**Table of mean nearest-neighbour distance, work function and surface energy for films with (110) faces**

Below are 10 films with (110) faces. The mean nearest-neighbour distance, work function and surface energy in the table come from vdW-DF-cx calculations run in SIESTA 5.4.2.

```
crystal      crystal structure    film  mean nearest-neighbour distance (Å)  work function (eV)  surface energy (J/m²)
Co3Ni(110)              P4/mmm   3.4 Å                                 2.35                 4.4                    3.3
PtRu(110)               P4/mmm   7.6 Å                                 2.62                 5.3                    3.1
V2MnCo(110)             P4/mmm   4.0 Å                                 2.31                 4.3                    3.0
HfRu(110)            CsCl type  11.3 Å                                 2.73                 4.1                    2.8
NiPt(110)               P4/mmm   9.5 Å                                 2.58                 5.1                    2.8
MnNi(110)            CsCl type   6.2 Å                                 2.44                 4.4                    2.5
Al(110)                    fcc   8.5 Å                                 2.80                 3.7                    1.3
YBi(110)             rock salt  11.0 Å                                 3.08                 3.6                    1.2
Si2Sn(110)              I4/mmm   4.7 Å                                 2.66                 4.2                    0.7
GaBi(110)          zinc blende  11.2 Å                                 2.77                 4.0                    0.5
```

The surface energy ranges from 0.5 J/m² for GaBi(110) up to 3.3 J/m² for Co3Ni(110). The mean nearest-neighbour distance and the surface energy tend to move in opposite directions in this table. Compare PtRu(110) with MnNi(110): at 2.62 Å against 2.44 Å, the mean nearest-neighbour distance of PtRu(110) is larger, while its surface energy of 3.1 J/m² is higher than the 2.5 J/m² of MnNi(110). The comparison of Al(110) with Si2Sn(110) likewise goes against the trend. The mean nearest-neighbour distance of Al(110) is larger (2.80 Å vs. 2.66 Å), yet the surface energy of Al(110) is higher (1.3 J/m² vs. 0.7 J/m²). Averaged over the 3 entries that contain nickel, the surface energy is 2.9 J/m². The remaining crystals average 1.8 J/m².